This entry collects 16 phosphorus-doped crystals. For each one, the distance to the site's neighbours and change in volume per atom were calculated with PBEsol, and the runs were done in the unnamed code.

| crystal | crystal structure | defect | mean distance to neighbours (Å) | change in volume (%) |
|---|---|---|---|---|
| NaSbSe2 | R-3m | P-doped, cell of 64 atoms | 2.846 | -0.5 |
| Ta3CN2 | Cm | P-doped, cell of 36 atoms | 2.356 | 2.7 |
| Ti3Se4 | P6_3/m | P-doped, cell of 28 atoms | 2.448 | -0.4 |
| CdTe | P3_121 | P-doped, cell of 24 atoms | 2.506 | -2.8 |
| Cu2GeTeS2 | Imm2 | P-doped, cell of 30 atoms | 2.244 | 0.0 |
| MgTa2O6 | P4_2/mnm | P-doped, cell of 36 atoms | 2.392 | 3.4 |
| RuWO4 | P-42_1m | P-doped, cell of 24 atoms | 2.128 | 4.3 |
| GeSn | wurtzite | P-doped, cell of 36 atoms | 2.621 | -0.2 |
| MgTe | R3m | P-doped, cell of 24 atoms | 2.503 | -2.5 |
| SrBi2O6 | P-31m | P-doped, cell of 27 atoms | 2.164 | 5.9 |
| Mg2Hg2TeSe3 | R3m | P-doped, cell of 32 atoms | 2.470 | -1.0 |
| Cu2HgGeS4 | Pmn2_1 | P-doped, cell of 32 atoms | 2.286 | 0.1 |
| ZnO | wurtzite | P-doped, cell of 48 atoms | 2.002 | 1.0 |
| Cu3AsS4 | Pmn2_1 | P-doped, cell of 32 atoms | 2.228 | 0.0 |
| HfO2 | Pbca | P-doped, cell of 48 atoms | 2.459 | 2.9 |
| SiGe4 | R-3m | P-doped, cell of 70 atoms | 2.425 | 0.4 |

The distance to the site's neighbours mostly runs against the change in volume per atom. Crystals whose change in volume per atom is larger generally show a smaller distance to the site's neighbours. A case that breaks the pattern is P-doped HfO2. Its change in volume per atom of 2.9 % is larger than the 0.0 % of P-doped Cu2GeTeS2, and yet its distance to the site's neighbours, at 2.459 Å, is larger than the 2.244 Å of P-doped Cu2GeTeS2. P-doped MgTa2O6 is another exception. Its change in volume per atom is larger than that of P-doped Cu3AsS4 (3.4 % against 0.0 %), yet its distance to the site's neighbours, at 2.392 Å, is larger than the 2.228 Å of P-doped Cu3AsS4. A mean change in volume per atom of 3.5 % is found for the 5 crystals that contain oxygen, against -0.4 % for the remaining ones.